**A table of density of states near the Fermi level, maximum atomic spin moment and degree of spin polarisation near the Fermi level for crystals that contain nitrogen**

The table below lists the density of states near the Fermi level, maximum atomic spin moment and degree of spin polarisation near the Fermi level of 11 crystals that contain nitrogen, all calculated with r2SCAN in GPAW.

```
crystal	structure	DOS within 0.2 eV of the Fermi level (states/eV per atom)	max. spin moment of an atom (μB)	degree of spin polarisation (%)
Ti4CrN5	I4/m	0.44	2.48	9.43
Ti3VN4	Pm-3m	0.53	1.55	29.45
TaCrN2	P4/mmm	0.41	2.84	20.37
CrN	rock salt	0.27	2.70	70.62
Nb2VCN2	I4mm	0.43	1.81	32.81
ZrCr2MoN4	P3m1	0.37	2.60	14.91
Ti2CrN3	P-3m1	0.37	2.53	2.95
HfTiCrN3	Imm2	0.30	2.64	25.77
Nb2CrCN2	P-3m1	0.27	2.68	3.55
NbCrN2	P-6m2	0.55	1.00	83.03
Hf4CrN5	I4/m	0.32	2.84	19.68
```

There is a general tendency for the density of states near the Fermi level to be lower in crystals whose maximum atomic spin moment is larger, even if not every pair follows it. One exception is TaCrN2 compared with HfTiCrN3. Its maximum atomic spin moment of 2.84 μB exceeds the 2.64 μB of HfTiCrN3, while its density of states near the Fermi level of 0.41 states/eV per atom is higher than the 0.30 states/eV per atom of HfTiCrN3. The same kind of reversal occurs for Hf4CrN5 relative to Nb2CrCN2. Here Hf4CrN5 is the crystal with the larger maximum atomic spin moment, 2.84 μB as opposed to 2.68 μB, while its density of states near the Fermi level turns out to be higher than that of Nb2CrCN2 (0.32 states/eV per atom against 0.27 states/eV per atom). Taking the 3 crystals that contain niobium as one group, we find a mean maximum atomic spin moment of 1.83 μB, and for all other crystals 2.52 μB.